We calculate maximum shift of a host atom and outward shift of the neighbours for 8 point defects in crystals that contain indium with PBEsol, running VASP, and list the results below.

```
crystal   crystal structure                                                                                defect  max. shift of a host atom (Å)  mean outward shift of neighbours (Å)
Al3InP4               P-43m                                                           P vacancy, cell of 31 atoms                           0.79                                  -0.2
AlInSbP                P3m1                                                          Sb vacancy, cell of 35 atoms                           0.66                                  -0.2
In3Sb2P                Imm2                                                           P vacancy, cell of 29 atoms                           0.54                                  -0.2
In2CdSe4              P-42m                                                          Se vacancy, cell of 27 atoms                           0.54                                  -0.1
GaInAsP                  Cm                                            As vacancy (site 3 of 3), cell of 23 atoms                           0.52                                  -0.2
GaInN2                 P3m1  Ga vacancy (site 2 of 2), +2.4% biaxial strain in the (0001) plane, cell of 31 atoms                           0.30                                   0.3
Ti2InC             P6_3/mmc                                                           C vacancy, cell of 31 atoms                           0.08                                   0.1
InBO3                  R-3c                                                           B vacancy, cell of 39 atoms                           0.05                                   0.0
```

The table shows the outward shift of the neighbours mostly running against the maximum shift of a host atom: larger maximum shift of a host atom, smaller outward shift of the neighbours. Not every pair follows the pattern. For the Ga vacancy in GaInN2 and the B vacancy in InBO3, the maximum shifts of a host atom are 0.30 Å and 0.05 Å, so the Ga vacancy in GaInN2 has the larger maximum shift of a host atom, yet the outward shifts of the neighbours are 0.3 Å and 0.0 Å, and the outward shift of the neighbours of the Ga vacancy in GaInN2 is the larger one.